Crystals of space group Cm that contain oxygen: net spin moments per atom

For 8 crystals of space group Cm that contain oxygen, we calculated net spin moments per atom with PBE in VASP 6.6.1. The results are in the table. The column with mean atomic mass needs no calculation. The formula fixes it.

| crystal | mean atomic mass (u) | net moment per atom (μB) |
|---|---|---|
| Cu4SeSO10 | 32.8 | 0.0 |
| MgMnSO | 31.8 | 0.0 |
| Li2TiCoO4 | 23.1 | 0.4 |
| NaLiVO2 | 22.6 | 0.0 |
| MnH4BrClO2 | 22.9 | 0.6 |
| MnSnBi2O6 | 68.8 | 0.5 |
| Ta2VMoO8 | 53.1 | 0.3 |
| Ta3MoO8 | 63.9 | 0.2 |

Knowing the mean atomic mass of a crystal here does not tell much about its net spin moment per atom. NaLiVO2 and MnH4BrClO2 have nearly the same mean atomic mass (22.6 u and 22.9 u). Their net spin moment per atom differs clearly: 0.0 μB against 0.6 μB.